## Results for crystals that contain cobalt: density and volume per atom

Listed below are 20 crystals that contain cobalt together with their density and volume per atom. These quantities were computed with PBE, and the calculations were run in the unnamed plane-wave code. The mean atomic mass requires no calculation of the crystal, since it is fixed by the chemical formula.

| crystal | structure | mean atomic mass (u) | density (g/cm³) | volume per atom (Å³) |
|---|---|---|---|---|
| CoW2 | P6_3/mmc | 142 | 16.235 | 14.5 |
| FeCo4 | I4/m | 58 | 8.721 | 11.1 |
| Co2Te | P6_3/mmc | 82 | 8.457 | 16.1 |
| CoSn3 | Cu3Au type | 104 | 7.603 | 22.7 |
| Co2Si | I4/mmm | 49 | 7.511 | 10.8 |
| Co2Si | P6_422 | 49 | 7.390 | 10.9 |
| GaCo | P6/mmm | 64 | 7.298 | 14.6 |
| Co2Si | P-62m | 49 | 7.162 | 11.3 |
| Al5Co3Ru2 | P4/mmm | 51 | 6.841 | 12.5 |
| CoSi | P4/mmm | 44 | 6.727 | 10.7 |
| CoPdGe3 | P4/mmm | 77 | 5.964 | 21.3 |
| Co2Br | P4/nmm | 66 | 5.755 | 19.0 |
| CoBr | P6/mmm | 69 | 4.826 | 23.9 |
| CoNi3Si8 | P4/mmm | 38 | 4.822 | 13.2 |
| CoSbH4 | Cmmm | 31 | 4.646 | 11.0 |
| CsVCoN3 | P4mm | 47 | 4.596 | 17.1 |
| Al2Co | cubic Laves | 38 | 4.476 | 14.0 |
| Al2Co | P6/mmm | 38 | 3.946 | 15.8 |
| Al4Co | Pm-3m | 33 | 3.028 | 18.3 |
| LiCoCl3 | P4mm | 34 | 2.386 | 24.0 |

Crystals with a higher mean atomic mass generally have a higher density as well, although the relation is not strict. A counterexample is provided by CoPdGe3 and Co2Si (I4/mmm). With a mean atomic mass of 77 u, CoPdGe3 exceeds the 49 u of Co2Si (I4/mmm) in this respect, yet its density is lower: 5.964 g/cm³, as opposed to 7.511 g/cm³ for Co2Si (I4/mmm). The lower density of CoPdGe3 compared with Co2Si (I4/mmm), despite its heavier atoms, follows from its greater volume per atom, 21.3 Å³ as opposed to 10.8 Å³. Density being mean atomic mass over volume per atom, the additional space more than compensates for the greater mass. Of all the entries, CoW2 shows the highest density (16.235 g/cm³), while LiCoCl3 shows the lowest density (2.386 g/cm³). It is known that PBE commonly overestimates volumes by a small margin and correspondingly underestimates densities.